## Surface energy and mean nearest-neighbour distance of films with (010) faces that contain carbon

For 20 films with (010) faces that contain carbon I computed the surface energy and mean nearest-neighbour distance with PET-OMat-S. The calculations were carried out in UPET, and the table summarizes the results.

| crystal | crystal structure | film | surface energy (J/m²) | mean nearest-neighbour distance (Å) |
|---|---|---|---|---|
| Rb4PdPtC4(010) | C2/m | 10.7 Å | 0.26 | 2.113 |
| SiGe3SnPb2C(010) | Amm2 | 8.3 Å | 0.60 | 2.390 |
| TaNbC2(010) | C2/m | 14.2 Å | 2.80 | 2.193 |
| HfNb2CN2(010) | Imm2 | 6.6 Å | 1.21 | 2.175 |
| Si7C(010) | Cm | 5.4 Å | 1.18 | 2.091 |
| Ti3WCN(010) | Imm2 | 6.4 Å | 1.81 | 2.037 |
| Hf4CN(010) | Cmmm | 15.2 Å | 1.76 | 2.232 |
| Sc3CoC4(010) | Immm | 8.6 Å | 2.07 | 1.814 |
| Nb2Cr2CN(010) | P2_1/m | 7.6 Å | 2.69 | 2.021 |
| Ta4VC5(010) | Immm | 6.6 Å | 1.20 | 2.152 |
| Zr2CN(010) | C2/m | 4.9 Å | 2.95 | 2.244 |
| Zr2SiC(010) | Pmc2_1 | 10.1 Å | 1.90 | 2.351 |
| MoSi2C3(010) | Imm2 | 9.7 Å | 1.61 | 1.845 |
| Si2GeC(010) | Cm | 5.2 Å | 0.89 | 2.003 |
| Hf2TiMoC4(010) | C2/m | 6.3 Å | 2.91 | 2.069 |
| Ti2CN(010) | C2/m | 7.5 Å | 3.04 | 2.056 |
| HfTaNbC3(010) | Imm2 | 6.7 Å | 1.40 | 2.210 |
| Si5GeC2(010) | Cm | 10.6 Å | 1.04 | 1.887 |
| ZrHf3CN(010) | Amm2 | 3.8 Å | 1.89 | 2.225 |
| MoCS(010) | Cmc2_1 | 10.1 Å | −0.55 | 1.882 |

The mean nearest-neighbour distances and surface energies in the table do not vary together in any evident manner. At 2.390 Å, the mean nearest-neighbour distance of SiGe3SnPb2C(010) is the largest in the table. The smallest mean nearest-neighbour distance, 1.814 Å, belongs to Sc3CoC4(010).